Crystals of space group Pm: formation energy, volume per atom and density

Table contents: formation energy, volume per atom and density of 16 crystals of space group Pm, from PBEsol calculations performed with VASP. Unlike the other columns, the mean atomic mass follows from the chemical formula rather than from calculation.

```
crystal	formation energy (eV/atom)	mean atomic mass (u)	volume per atom (Å³)	density (g/cm³)
Cu3AgAs4S4	-0.1497	60.5	19.79	5.1
In3AgSbAsSe2	-0.2258	100.9	29.34	5.7
ZnCdHg2S4	-0.4272	88.4	23.62	6.2
MgHg3S4	-0.4761	94.3	24.72	6.3
VNiRu2Si4	-0.5318	53.0	13.02	6.8
Zr2N2O	-2.2098	45.3	11.05	6.8
Ni5Pd2PtSi8	-0.5958	57.9	12.93	7.4
In4Ag3Sb	0.0189	113.1	22.41	8.4
GaIn3Tl4C6	1.2513	93.1	17.36	8.9
Pd4SiGe3	-0.5303	84.0	15.52	9.0
Cu5Au3Sn8	-0.1279	116.1	19.86	9.7
PtRu3Si3Ge	-0.5857	81.9	13.92	9.8
NiPtSiGe	-0.5550	88.6	14.00	10.5
InAg9AuSb	-0.0285	117.0	17.64	11.0
Cd3Pd3Bi2	-0.2002	134.3	20.23	11.0
NiPt4WMoSi5	-0.4976	104.9	14.45	12.1
```

The data show a general trend of formation energy rising with volume per atom. MgHg3S4 deviates from this trend: its volume per atom (24.72 Å³) exceeds that of GaIn3Tl4C6 (17.36 Å³), yet its formation energy (-0.4761 eV/atom) is lower than that of GaIn3Tl4C6 (1.2513 eV/atom). In3AgSbAsSe2 has the largest volume per atom in the table (29.34 Å³), and Zr2N2O has the smallest volume per atom (11.05 Å³). The volume per atom averages 13.97 Å³ over the 6 entries that contain silicon and 20.60 Å³ over all other entries.